Table of crystals that contain aluminium: transverse speed of sound, minimum optical phonon frequency and Poisson's ratio

Below, the transverse speed of sound, minimum optical phonon frequency and Poisson's ratio of 7 crystals that contain aluminium are shown. These values were obtained from EAM calculations in LAMMPS 22 Jul 2025. The mean atomic mass is fixed by the formula. It is not obtained from the calculations.

```
crystal   structure  transverse speed of sound (km/s)  mean atomic mass (u)  min. optical phonon at Γ (cm⁻¹)  Poisson's ratio
Al3CoNi         R3m                               3.5                  39.7                           102.20             0.29
AlNiCu2        P3m1                               2.0                  53.2                            66.25             0.33
Al5Cu          C2/m                               3.2                  33.1                           119.54             0.33
Al5Cu          Pmmn                               3.2                  33.1                            51.67             0.35
Al9CuAg2     P4/mmm                               2.7                  43.5                            69.66             0.36
AlCoPt2         R3m                               2.1                 119.0                            60.05             0.36
AlPd7        I4/mmm                               2.0                  96.5                            89.10             0.38
```

Crystals with a higher mean atomic mass mostly have a lower transverse speed of sound. This is a tendency, not a strict rule. One exception is Al3CoNi compared with Al5Cu (C2/m): Al3CoNi has the higher mean atomic mass of the two (39.7 u against 33.1 u), yet its transverse speed of sound is higher (3.5 km/s against 3.2 km/s).